The effective electron mass and minimum direct gap of crystals of space group Fm-3m that contain oxygen

Values of effective electron mass and minimum direct gap for 6 crystals of space group Fm-3m that contain oxygen follow. They were calculated with optB88-vdW in SIESTA. The crystal structures were relaxed beforehand, with PBEsol. Do not count the mean atomic mass among the results. You can work it out from the formula.

| crystal | electron mass (mₑ) | mean atomic mass (u) | minimum direct gap (eV) |
|---|---|---|---|
| Ca2ZrPbO6 | 0.382 | 47 | 2.953 |
| Sr2ZrPbO6 | 0.375 | 57 | 2.697 |
| Ba2ZrPbO6 | 0.365 | 67 | 2.281 |
| CsLiTa2O6 | 0.398 | 60 | 2.042 |
| CaTi2GeO6 | 0.566 | 30 | 2.001 |
| ZrSn2PbO6 | 0.268 | 63 | 1.862 |

A rough rule holds in this set. A higher mean atomic mass tends to come with a smaller effective electron mass. Treat it as a tendency only. Here is a case that breaks the rule. Ba2ZrPbO6 has a mean atomic mass of 67 u, ZrSn2PbO6 one of 63 u. So the mean atomic mass is higher for Ba2ZrPbO6. Its effective electron mass is 0.365 mₑ, though, and that is larger than 0.268 mₑ for ZrSn2PbO6. Take the series Ca2ZrPbO6 0.382 mₑ, Sr2ZrPbO6 0.375 mₑ, Ba2ZrPbO6 0.365 mₑ. One element is swapped for the next one down its group. Each swap lowers the effective electron mass.